We calculated the mean nearest-neighbour distance and minimum direct gap of 9 films with (11-20) faces with PBE, using VASP, and collect the results here.

| crystal | crystal structure | film | mean nearest-neighbour distance (Å) | minimum direct gap (eV) |
|---|---|---|---|---|
| MgTe(11-20) | wurtzite | 6.9 Å | 2.759 | 2.69 |
| Al2InSb3(11-20) | P3m1 | 9.0 Å | 2.714 | 1.19 |
| CdHgAsI(11-20) | R3m | 9.2 Å | 2.620 | 1.16 |
| Al2In3SbAs4(11-20) | R3m | 6.5 Å | 2.580 | 0.44 |
| GaAlAs2(11-20) | – | 10 Å, As at the surface | 2.470 | 1.04 |
| CdSiAs2(11-20) | – | 8 Å, As at the surface | 2.409 | 0.52 |
| MgZn3SeS3(11-20) | R3m | 7.9 Å | 2.332 | 2.46 |
| LiAlO2(11-20) | R-3m | 4.2 Å | 1.865 | 2.48 |
| LiBC(11-20) | P6_3/mmc | 4.1 Å | 1.689 | 0.56 |

We see no clear trend linking the minimum direct gap to the mean nearest-neighbour distance in this set.